Crystals that contain nickel: net spin moment per atom and Fermi velocity

Below you'll find 8 crystals that contain nickel with their net spin moment per atom and Fermi velocity. These are calculated values. The method was PW91, run in VASP. The structures were not relaxed with the method used here. That step was done with PBEsol. Unlike the other columns, the mean atomic mass is fixed by the formula.

| crystal | mean atomic mass (u) | net moment per atom (μB) | mean Fermi velocity (×10⁵ m/s) |
|---|---|---|---|
| CrNi3 (Fm-3m) | 57 | 0.4 | 2.0 |
| CrNi3 (P-6m2) | 57 | 0.1 | 2.2 |
| NiCu (Pmmn) | 61 | 0.1 | 2.3 |
| CrNi3 (I4/mmm) | 57 | 0.3 | 2.4 |
| CrNi3 (R-3m) | 57 | 0.2 | 2.5 |
| NiPd (R-3m) | 83 | 0.5 | 2.9 |
| FeCoNi2 (Cmmm) | 58 | 1.4 | 3.0 |
| FeNi3 (Cu3Au type) | 58 | 1.2 | 3.0 |

Crystals with a larger net spin moment per atom mostly have a higher Fermi velocity as well. It is a tendency, not a strict rule. Against this, CrNi3 (Fm-3m) has a larger net spin moment per atom than NiCu (0.4 μB against 0.1 μB). Its Fermi velocity, 2.0 ×10⁵ m/s, is lower than that of NiCu, 2.3 ×10⁵ m/s. The mean net spin moment per atom is 0.2 μB for the 4 crystals that contain chromium. It is 0.8 μB for all others.